Here are 10 crystals that contain tellurium with their volume per atom and formation energy. These values come from rev-vdW-DF2 calculations run in VASP.

```
crystal            volume per atom (Å³)  formation energy (eV/atom)
GeAs2Te2S2 (R-3m)                  23.1                     −0.0725
InBiSb6Te12 (Pm)                   32.8                     −0.1534
Ta2NbReTe8 (P3m1)                  26.5                     −0.2180
NbPtTe4 (P2/m)                     26.9                     −0.2549
Pd2TeSe3 (P2_1)                    21.2                     −0.2659
Ge3PbTeSe2S (Pm)                   25.4                     −0.2812
PdTe2 (CdI2 type)                  24.7                     −0.3293
Mo2Te3Se (P2_1/m)                  24.6                     −0.3387
Nb4Te7Se (Pm)                      26.2                     −0.4843
HfTiTe4 (P-3m1)                    28.0                     −0.7612
```

If you sort by volume per atom, InBiSb6Te12 comes out on top with 32.8 Å³ and Pd2TeSe3 at the bottom with 21.2 Å³. There is no clear trend linking volume per atom and formation energy among the entries here.